Computed mean nearest-neighbour distance and density of crystals of four elements

Here 12 crystals of four elements are listed with mean nearest-neighbour distance and density. These values were calculated in VASP with PBE. The mean atomic mass is taken from the formula, not from the calculations.

| crystal | mean nearest-neighbour distance (Å) | mean atomic mass (u) | density (g/cm³) |
|---|---|---|---|
| Sr2MgB2O6 (C2/m) | 1.6741 | 29 | 4.1 |
| Li2TaZnO4 (P-6m2) | 1.9608 | 41 | 5.9 |
| Sr2NbSnO6 (P4/m) | 2.1420 | 48 | 5.6 |
| CoAgSO (R3m) | 2.2080 | 54 | 6.7 |
| Nb4SiCN2 (I4/mmm) | 2.2614 | 55 | 7.3 |
| CoPtRu2Si8 (P2/m) | 2.3739 | 57 | 6.3 |
| Sc6In2CN (Fm-3m) | 2.4408 | 53 | 4.7 |
| Ti2NiPtSi2 (P-4m2) | 2.4500 | 68 | 7.1 |
| MgZrIr6Si4 (P6/mmm) | 2.5440 | 115 | 12.0 |
| Zr2TiWSi8 (C222) | 2.5815 | 53 | 5.8 |
| MnZnCrAl9 (P-6m2) | 2.6007 | 35 | 3.6 |
| VMo3Si4Ge4 (Imm2) | 2.6241 | 62 | 7.2 |

The density is highest for MgZrIr6Si4 (12.0 g/cm³). It is lowest for MnZnCrAl9 (3.6 g/cm³). Where the mean atomic mass is higher, the density is usually higher too. The tendency fails for Sc6In2CN and Li2TaZnO4. The mean atomic mass is 53 u for Sc6In2CN and 41 u for Li2TaZnO4. The density is 4.7 g/cm³ for Sc6In2CN and 5.9 g/cm³ for Li2TaZnO4, so that of Sc6In2CN is lower. Density is mean atomic mass over volume per atom. The atoms of Sc6In2CN are heavier than those of Li2TaZnO4. They also take up more room, 18.4 Å³ against 11.4 Å³. The larger volume makes Sc6In2CN the less dense of the two. Crystals that contain silicon number 6. Their density averages 7.6 g/cm³. The rest average 5.1 g/cm³.